# Calculated surface energy and minimum direct gap for films that contain tin

The table lists surface energy and minimum direct gap for 8 films that contain tin. All values were calculated with PBEsol in VASP.

```
crystal	crystal structure	film	surface energy (J/m²)	minimum direct gap (eV)
HfSnO4(001)	P2_1/c	5.3 Å	1.40	2.474
NaSnN(11-20)	P6_3mc	10.0 Å	0.88	0.724
ZnSnO3(001)	C2/m	17.6 Å	0.69	1.376
ZnSnTeC(11-20)	R3m	7.6 Å	0.63	0.674
Sn2Pb3Se4S(11-20)	R3m	6.4 Å	0.48	0.443
Ge4SnTe5(010)	Cm	6.3 Å	0.44	0.413
Sn2PbTe2Se(11-20)	P3m1	4.4 Å	0.26	1.036
Sn4PbSe5(110)	I4/mmm	9.0 Å	0.24	0.211
```

- Of all crystals in the table, HfSnO4(001) has the highest surface energy, with 1.40 J/m². Sn4PbSe5(110) has the lowest, with 0.24 J/m².
- Sorting by minimum direct gap gives a rough picture of the surface energy. Crystals with a larger minimum direct gap mostly also have a higher surface energy.
- The tendency does not hold for every pair. For Sn2PbTe2Se(11-20), the minimum direct gap is larger than for ZnSnTeC(11-20) (1.036 eV and 0.674 eV), but the surface energy is lower (0.26 J/m² and 0.63 J/m²).